Survey of point defects in crystals that contain carbon with respect to change in volume per atom, distance to the site's neighbours and density of states near the Fermi level

The following table contains 10 point defects in crystals that contain carbon. For each, the change in volume per atom, distance to the site's neighbours and density of states near the Fermi level were computed with r2SCAN in VASP.

\begin{tabular}{lrrrrr}
\hline
crystal & crystal structure & defect & change in volume (\%) & mean distance to neighbours (Å) & DOS within 0.4 eV of the Fermi level (states/eV per atom) \\
\hline
TaC & rock salt & 12.5\% Al & -1.63 & 2.180 & 0.29 \\
TaVC2 & P4/mmm & Ti-doped, cell of 32 atoms & -0.73 & 2.142 & 0.46 \\
Ti3VAl2C2 & P3m1 & 12.5\% N & -0.58 & 2.062 & 0.43 \\
Zr3Ti3C2N4 & Pmm2 & 16.7\% Hf & -0.46 & 2.208 & 0.33 \\
SiGeC & C2/m & 25\% Ga & 0.35 & 2.008 & 0.06 \\
TiTaCN & R3m & 14.3\% P & 3.81 & 2.372 & 0.33 \\
Zr5C2N3 & R-3m & 25\% P & 3.85 & 2.614 & 0.28 \\
ZrHfCN & R3m & Ge-doped, cell of 28 atoms & 4.05 & 2.497 & 0.24 \\
Ti2GaC & P6\_3/mmc & 25\% Si & 4.74 & 2.693 & 0.51 \\
Hf2TiCN2 & P3m1 & Se-doped, cell of 24 atoms & 5.06 & 2.471 & 0.29 \\
\hline
\end{tabular}

A larger distance to the site's neighbours mostly goes together with a larger change in volume per atom in this table. Not every pair follows the trend, however. TaC with 12.5% Al has a larger distance to the site's neighbours than SiGeC with 25% Ga, with 2.180 Å compared with 2.008 Å, but its change in volume per atom of -1.63 % is smaller than the 0.35 % of SiGeC with 25% Ga. The 5 crystals that contain nitrogen have a mean change in volume per atom of 3.26 %, compared with 0.43 % for the remaining ones. At the two ends of the range in change in volume per atom are TaC with 12.5% Al, with -1.63 %, and Se-doped Hf2TiCN2, with 5.06 %.